Calculated formation energy and band gap of crystals of space group P2_1 that contain sulfur

The table below lists the formation energy and band gap of 7 crystals of space group P2_1 that contain sulfur, calculated with PBEsol in Quantum ESPRESSO. The column for mean atomic mass follows from each formula and is not an output of the calculations. With PBEsol, calculated band gaps tend to come out smaller than measured values.

| crystal | formation energy (eV/atom) | band gap (eV) | mean atomic mass (u) |
|---|---|---|---|
| Pd2TeSe2S | -0.245 | 0.62 | 88 |
| Cu4SeSO2 | -0.317 | 0.00 | 50 |
| WMoS6 | -0.368 | 1.02 | 59 |
| Fe2SbAsS2 | -0.517 | 0.65 | 62 |
| Na3PSe2S2 | -0.822 | 1.42 | 40 |
| NbInS2O2 | -1.496 | 1.51 | 51 |
| Li2H2SO5 | -1.734 | 5.85 | 13 |

Of all entries, Li2H2SO5 has the largest band gap at 5.85 eV, while Cu4SeSO2 has the smallest at 0.00 eV. As a general tendency, a larger band gap goes with a lower formation energy in this table. Against the tendency, Pd2TeSe2S shows a larger band gap than Cu4SeSO2 (0.62 eV vs. 0.00 eV), while its formation energy is higher (-0.245 eV/atom vs. -0.317 eV/atom).